Calculated lattice parameter a and electronic permittivity for crystals of space group P6_3mc that contain carbon

For this table I ran the unnamed code with PBEsol on 6 crystals of space group P6_3mc that contain carbon and took their lattice parameter a and electronic permittivity from the output. The mean atomic mass is not something I calculated. It follows directly from the formula.

| crystal | a (Å) | mean atomic mass (u) | electronic relative permittivity |
|---|---|---|---|
| YGaCO | 3.455 | 46.7 | 7.854 |
| SiC | 3.078 | 20.0 | 7.165 |
| CuSeCN | 3.985 | 42.1 | 5.039 |
| CuCNO | 3.184 | 26.4 | 4.255 |
| YAlCO | 3.426 | 36.0 | 7.533 |
| CuCSN | 3.758 | 30.4 | 5.038 |

There is a loose tendency for crystals with a higher mean atomic mass to have a larger lattice parameter a too. One case that goes against this is YGaCO and CuSeCN: YGaCO has the higher mean atomic mass of the two (46.7 u against 42.1 u), yet its lattice parameter a of 3.455 Å is smaller than the 3.985 Å of CuSeCN. The lattice parameter a ranges from 3.078 Å for SiC up to 3.985 Å for CuSeCN.